**Volume per atom, effective electron mass and lattice parameter c, computed for crystals of space group R3 that contain oxygen**

So what's in the table: 6 crystals of space group R3 that contain oxygen, with volume per atom, effective electron mass and lattice parameter c for each, worked out using WC in GPAW 26.7.0.

\begin{tabular}{lrrr}
\hline
crystal & volume per atom (Å³) & electron mass (mₑ) & c (Å) \\
\hline
ScGa3O6 & 10.4 & 0.31 & 13.726 \\
HfZn2GeO6 & 10.5 & 0.30 & 13.792 \\
ScGa2InO6 & 11.0 & 0.29 & 13.946 \\
Li2NbBiO6 & 11.1 & 0.73 & 13.990 \\
ScGaIn2O6 & 11.7 & 0.27 & 14.182 \\
ScIn3O6 & 12.4 & 0.27 & 14.473 \\
\hline
\end{tabular}

Sort by lattice parameter c, sort by volume per atom: the two lists come out the same, crystal for crystal.